Calculated density of states near the Fermi level, mean nearest-neighbour distance and Fermi velocity for crystals that contain copper

The density of states near the Fermi level, mean nearest-neighbour distance and Fermi velocity in the following table were computed in the unnamed code with r2SCAN+SOC, for 14 crystals that contain copper.

```
crystal                DOS within 0.2 eV of the Fermi level (states/eV per atom)  mean nearest-neighbour distance (Å)  mean Fermi velocity (×10⁵ m/s)
ScCu3 (I4/mmm)                                                             0.407                                 2.67                           5.420
TiCuPtW (P4mm)                                                             0.889                                 2.64                           2.230
Cu3Pd (Cu3Au type)                                                         0.352                                 2.60                           6.718
TiCuRuW (P4mm)                                                             0.406                                 2.59                           3.872
BaNiCu2 (R3m)                                                              0.549                                 2.56                           4.914
Cu3Pt (Fm-3m)                                                              0.311                                 2.54                           7.300
Cu3Sn (I4/mmm)                                                             0.222                                 2.70                          10.258
ZnCu (CsCl type)                                                           0.235                                 2.53                          14.007
MgCuSn (half-Heusler)                                                      0.335                                 2.67                           9.977
InCu2N (R-3m)                                                              0.497                                 2.25                           5.740
Cu3Pd (I4/mmm)                                                             0.317                                 2.59                           8.254
AlCu3 (Fm-3m)                                                              0.255                                 2.50                          12.211
Cu3Sn (Fm-3m)                                                              0.205                                 2.63                          12.728
CuSn (NiAs type)                                                           0.319                                 2.60                          11.698
```

Of all the crystals here, TiCuPtW has the highest density of states near the Fermi level (0.889 states/eV per atom), while Cu3Sn (Fm-3m) has the lowest (0.205 states/eV per atom). Looking down the columns, the crystals with the higher density of states near the Fermi level usually have the lower Fermi velocity.

This does not hold for MgCuSn and Cu3Pt. Although MgCuSn has a higher density of states near the Fermi level, 0.335 states/eV per atom against 0.311 states/eV per atom, its Fermi velocity of 9.977 ×10⁵ m/s is higher than the 7.300 ×10⁵ m/s of Cu3Pt. InCu2N and TiCuRuW go against the tendency as well: InCu2N has the higher density of states near the Fermi level (0.497 states/eV per atom against 0.406 states/eV per atom), yet its Fermi velocity of 5.740 ×10⁵ m/s is higher than the 3.872 ×10⁵ m/s of TiCuRuW.